# Crystals that contain hafnium and their density of states near the Fermi level, volume per atom and density

The table lists the density of states near the Fermi level, volume per atom and density of 8 crystals that contain hafnium. All values were calculated with r2SCAN in VASP 6.6.1.

| crystal | DOS within 0.2 eV of the Fermi level (states/eV per atom) | volume per atom (Å³) | density (g/cm³) |
|---|---|---|---|
| HfVC (P3m1) | 0.6 | 13.5 | 9.90 |
| Hf2Ti3C2N3 (R3m) | 0.3 | 10.7 | 8.80 |
| HfTa2NbC4 (R3m) | 0.3 | 11.5 | 12.34 |
| HfAu2 (I4/mmm) | 0.5 | 18.3 | 17.35 |
| Hf2TaNb2C5 (C2/m) | 0.3 | 11.6 | 11.17 |
| HfRhSn (P-62m) | 0.5 | 18.8 | 11.75 |
| HfPtSi2 (Pmma) | 0.4 | 16.2 | 11.01 |
| HfNb3N4 (Imm2) | 0.3 | 10.9 | 9.81 |

The density of states near the Fermi level and the volume per atom tend to rise together. Compare HfVC and HfAu2. The density of states near the Fermi level is 0.6 states/eV per atom for HfVC and 0.5 states/eV per atom for HfAu2. The volume per atom of HfVC, 13.5 Å³, is nevertheless smaller than that of HfAu2, 18.3 Å³. Averaged over the 4 crystals that contain carbon, the volume per atom is 11.8 Å³. The other crystals average 16.1 Å³.